Results for crystals of space group I-4m2: band gaps

For 11 crystals of space group I-4m2, the table gives the band gaps as calculated with HSE06 in VASP 6.6.1. The structures entering these calculations are those obtained earlier by relaxation with PBE. The mean atomic mass requires no calculation of the crystal. It follows from the formula alone.

| crystal | mean atomic mass (u) | band gap (eV) |
|---|---|---|
| Hg5TeSe2S2 | 135.26 | 0.00 |
| Zn4CdTe5 | 101.19 | 1.80 |
| GaInSbP | 84.32 | 0.24 |
| AlIn2SbP2 | 73.39 | 1.01 |
| AlIn2SbN2 | 67.73 | 0.00 |
| WGeO4 | 53.41 | 0.00 |
| Mg5Te2S3 | 47.29 | 2.78 |
| GeSnO4 | 42.56 | 2.67 |
| LaNbSi2O8 | 34.66 | 3.74 |
| Al2GaP2N | 33.27 | 1.14 |
| Sc2AsPO8 | 26.98 | 5.78 |

Among the crystals, 4 contain oxygen. Their band gaps average 3.05 eV, those of the others 1.00 eV. Crystals with a higher mean atomic mass tend to have a smaller band gap, though not without exception. Zn4CdTe5 and WGeO4 depart from this pattern. The mean atomic mass is higher for Zn4CdTe5 (101.19 u) than for WGeO4 (53.41 u), yet the band gap of Zn4CdTe5, at 1.80 eV, is larger than the 0.00 eV found for WGeO4.